The table below lists the calculated change in volume per atom, maximum gap near the Fermi level and maximum atomic spin moment of 12 titanium-doped crystals that contain oxygen. All values were obtained with PBEsol in VASP.

```
crystal    crystal structure                      defect  change in volume (%)  max. gap near the Fermi level (eV)  max. spin moment of an atom (μB)
Sr3V2O8                 R-3m  Ti-doped, cell of 26 atoms                  1.26                               3.284                              0.21
TaVO5                 P4/nmm  Ti-doped, cell of 28 atoms                  1.12                               1.960                              0.08
Al3GaO6                   R3  Ti-doped, cell of 40 atoms                  0.68                               4.208                              0.86
ScAl3O6                   R3  Ti-doped, cell of 40 atoms                 −0.41                               4.005                              0.86
LiTaO3                   R3c  Ti-doped, cell of 40 atoms                 −0.47                               3.519                              0.11
LiNbO3                   R3c  Ti-doped, cell of 40 atoms                 −0.51                               3.290                              0.14
ScAl2InO6                 R3  Ti-doped, cell of 40 atoms                 −0.61                               3.570                              0.76
NaLiNb2O6                 R3  Ti-doped, cell of 40 atoms                 −0.78                               3.865                              0.15
YSc3O6                    R3  Ti-doped, cell of 40 atoms                 −0.80                               3.611                              0.70
Sc2Si2O7                C2/m  Ti-doped, cell of 33 atoms                 −0.83                               3.600                              0.82
LiNbZnO4              P4_122  Ti-doped, cell of 28 atoms                 −1.25                               2.897                              0.10
LaCuSeO               P4/nmm  Ti-doped, cell of 32 atoms                 −1.72                               0.463                              0.67
```

The largest maximum gap near the Fermi level in the table belongs to Ti-doped Al3GaO6 (4.208 eV), the smallest to Ti-doped LaCuSeO (0.463 eV). Crystals with a larger maximum atomic spin moment tend, on the whole, to have a larger maximum gap near the Fermi level as well. One departure from the rule concerns Ti-doped LaCuSeO and Ti-doped LiTaO3. Although Ti-doped LaCuSeO has the larger maximum atomic spin moment (0.67 μB, compared with 0.11 μB), its maximum gap near the Fermi level of 0.463 eV is smaller than the 3.519 eV of Ti-doped LiTaO3. For the 3 members of the table that contain aluminium, the mean maximum gap near the Fermi level comes to 3.928 eV. The other crystals reach a mean of 2.943 eV.